## Formation energy, density and mean nearest-neighbour distance of crystals that contain arsenic

The table below lists the formation energy, density and mean nearest-neighbour distance of 9 crystals that contain arsenic, calculated with PET-MAD-S 1.6 in UPET 0.3.1. The mean atomic mass listed was obtained from the formula of each crystal.

```
crystal	structure	formation energy (eV/atom)	mean atomic mass (u)	density (g/cm³)	mean nearest-neighbour distance (Å)
GaB2SbAs2	P3m1	0.0393	60.49	5.558	2.15
Cd2AsI	R3m	-0.4017	106.66	5.277	2.67
In5As2P3	Cm	-0.3741	81.69	5.068	2.57
RbKY2Cd2As4	Cm	-0.8911	82.69	5.044	2.89
GaAl3As4	P-43m	-0.5702	56.29	4.082	2.46
AlAs	zinc blende	-0.6149	50.95	3.690	2.46
Al3SbAsP	Cm	-0.4974	51.43	3.549	2.45
Al8Sb3AsP4	R3m	-0.4589	48.75	3.369	2.44
Mg2AsCl	R3m	-1.0301	39.75	2.501	2.52
```

The density ranged from 2.501 g/cm³ for Mg2AsCl to 5.558 g/cm³ for GaB2SbAs2. A higher density mostly went together with a higher mean atomic mass. Against the tendency, GaB2SbAs2 shows a higher density than RbKY2Cd2As4 (5.558 g/cm³ vs. 5.044 g/cm³), while its mean atomic mass is lower (60.49 u vs. 82.69 u). RbKY2Cd2As4 came out less dense than GaB2SbAs2 despite heavier atoms. With density defined as mean atomic mass over volume per atom, this followed from its larger volume per atom, 27.2 Å³ compared with 18.1 Å³. A mean density of 3.672 g/cm³ was found for the 4 crystals that contain aluminium, compared with 4.690 g/cm³ for the remainder.